### Point defects in crystals that contain silicon, calculated change in volume per atom and distance to the site's neighbours

For 10 point defects in crystals that contain silicon we calculated the change in volume per atom and distance to the site's neighbours with HISS in the unnamed plane-wave code. The values are set out in the following table.

| crystal | crystal structure | defect | change in volume (%) | mean distance to neighbours (Å) |
|---|---|---|---|---|
| WSi2 | P6_222 | 16.7% Sn | 7.739 | 2.703 |
| SiC | P6_3mc | W-doped, cell of 32 atoms | 2.671 | 2.017 |
| FeCo2Si | Heusler | Sn-doped, cell of 32 atoms | 2.653 | 2.525 |
| SiO2 | I-42d | Se-doped, cell of 24 atoms | 2.478 | 2.225 |
| Zr5Si3 | P6_3/mcm | Sn-doped, cell of 32 atoms | 1.512 | 2.988 |
| Si3N4 | P6_3/m | Ir-doped, cell of 42 atoms | 1.374 | 1.950 |
| Pt2Si | P-62m | 16.7% Ge | 1.319 | 2.545 |
| Si6GeC | R3m | P-doped, cell of 32 atoms | -0.169 | 2.068 |
| Ti10Si3Ge3 | P-62m | Ni-doped, cell of 32 atoms | -0.309 | 2.694 |
| Ag2SiTe3 | Cmc2_1 | Au-doped, cell of 36 atoms | -0.427 | 2.749 |

Comparing distance to the site's neighbours with change in volume per atom across the table shows no obvious pattern. The change in volume per atom ranges from -0.427 % for Au-doped Ag2SiTe3 to 7.739 % for WSi2 with 16.7% Sn. Although the distance to the site's neighbours of WSi2 with 16.7% Sn (2.703 Å) is close to that of Ni-doped Ti10Si3Ge3 (2.694 Å), their changes in volume per atom differ markedly: 7.739 % against -0.309 %.